**Table of maximum atomic spin moment, degree of spin polarisation near the Fermi level and density of states near the Fermi level for crystals that contain nickel**

Calculated quantities: maximum atomic spin moment, degree of spin polarisation near the Fermi level and density of states near the Fermi level. Set: 9 crystals that contain nickel. Method: vdW-DF2. Program: SIESTA. Structures used in these calculations had been relaxed with PBE. Unlike the other quantities, the mean atomic mass requires no calculation of the crystal. It is fixed by the formula.

```
crystal               max. spin moment of an atom (μB)  mean atomic mass (u)  degree of spin polarisation (%)  DOS within 0.2 eV of the Fermi level (states/eV per atom)
Ni4Pd (Immm)                                      0.67                  68.2                             81.2                                                       1.66
Fe3Co2Ni (P-3m1)                                  2.80                  57.3                             77.3                                                       1.21
La2NiO4 (I4/mmm)                                  0.87                  57.2                             48.9                                                       0.29
VNiSi (half-Heusler)                              0.88                  45.9                             91.5                                                       1.32
Mn2NiAu (P4/mmm)                                  3.70                  91.4                             54.3                                                       0.69
Mn2NiAg (P4/mmm)                                  3.69                  69.1                             59.5                                                       0.66
Mn2CdNi (P4/mmm)                                  3.61                  70.2                             52.4                                                       0.77
NiPd (P-3m1)                                      0.78                  82.6                             76.4                                                       1.93
FeNi (P4/mmm)                                     2.68                  57.3                             51.1                                                       0.60
```

In general, where the density of states near the Fermi level is higher, the degree of spin polarisation near the Fermi level is higher too. The tendency does not hold for Mn2CdNi compared with Mn2NiAg. Although the density of states near the Fermi level of Mn2CdNi is higher (0.77 states/eV per atom against 0.66 states/eV per atom), its degree of spin polarisation near the Fermi level, 52.4 %, is lower than the 59.5 % of Mn2NiAg. Density of states near the Fermi level ranges from 0.29 states/eV per atom for La2NiO4 to 1.93 states/eV per atom for NiPd.